For 15 crystals of space group I-4 that contain sulfur, mean nearest-neighbour distance, maximum zone-centre phonon frequency without LO shift, minimum optical phonon frequency and elastic constant C12 were calculated with PET-OMat-S using UPET. The results are listed below.

```
crystal    mean nearest-neighbour distance (Å)  max. phonon at Γ, no LO shift (cm⁻¹)  min. optical phonon at Γ (cm⁻¹)  C12 (GPa)
SiGeS4                                  2.1652                                507.85                             95.7      -0.85
LiBePS4                                 2.1293                                554.87                            110.8      14.59
In2HgS4                                 2.5171                                301.77                             48.4      20.32
Na2BeSnS4                               2.3322                                508.06                             94.3      25.44
Li2BeSnS4                               2.2460                                502.10                            119.4      26.55
Na2AlGaS4                               2.4059                                428.34                             90.6      26.58
Li2InBS4                                2.1440                                603.85                            107.7      26.82
LiIn2AgS4                               2.4873                                336.04                             50.6      35.29
TlFeAg2S4                               2.3734                                314.85                             41.6      45.60
AlTlAg2S4                               2.3936                                400.72                             32.8      48.00
GaCuHg2S4                               2.3850                                316.12                             39.4      51.46
BeAg2SnS4                               2.2782                                492.03                             37.7      52.97
HfZnCu2S4                               2.3396                                363.79                             64.0      63.67
VZnCu2S4                                2.2755                                393.20                             73.4      66.64
Al4SeC2S                                2.0923                                737.98                            161.8      69.00
```

Maximum zone-centre phonon frequency without LO shift generally runs against mean nearest-neighbour distance: crystals whose mean nearest-neighbour distance is larger mostly have a lower maximum zone-centre phonon frequency without LO shift. An exception: Na2AlGaS4 has a mean nearest-neighbour distance of 2.4059 Å against 2.3734 Å for TlFeAg2S4, so the larger value, but a maximum zone-centre phonon frequency without LO shift of 428.34 cm⁻¹ against 314.85 cm⁻¹, which is higher. The same deviation appears for Na2BeSnS4 and Li2BeSnS4. With 2.3322 Å against 2.2460 Å, the mean nearest-neighbour distance of Na2BeSnS4 is larger. Its maximum zone-centre phonon frequency without LO shift, 508.06 cm⁻¹, is nevertheless higher than that of Li2BeSnS4, 502.10 cm⁻¹. In2HgS4 has the largest mean nearest-neighbour distance, 2.5171 Å, and Al4SeC2S the smallest, 2.0923 Å.